Lattice parameter a, density and band gap of crystals with the fluorite structure

The following table contains calculated values of the lattice parameter a, density and band gap for 8 crystals with the fluorite structure. The calculations were carried out in SIESTA with LDA. The values of the mean atomic mass follow directly from the chemical formula and are not calculated results.

```
crystal,a (Å),density (g/cm³),mean atomic mass (u),band gap (eV)
ZrSe2,6.485,6.07,83.1,0.00
VO2,4.664,5.43,27.6,0.00
SrCl2,6.782,3.38,52.8,5.42
SrF2,5.686,4.54,41.9,6.88
TiO2,4.744,4.97,26.6,1.06
NiW2,5.668,15.55,142.1,0.00
SrI2,7.804,4.77,113.8,2.86
SrBr2,7.208,4.39,82.5,4.25
```

Along SrF2 6.88 eV, SrCl2 5.42 eV, SrBr2 4.25 eV, SrI2 2.86 eV, where only one element moves down its group, each step is accompanied by a fall in the band gap. As a rule, the crystals with the higher density are those with the smaller band gap. This does not hold for SrF2 and SrCl2. The density of SrF2 is higher (4.54 g/cm³ against 3.38 g/cm³), but its band gap is larger (6.88 eV against 5.42 eV). Averaged over the 4 crystals that contain strontium, the band gap is 4.85 eV, and averaged over the others, 0.27 eV.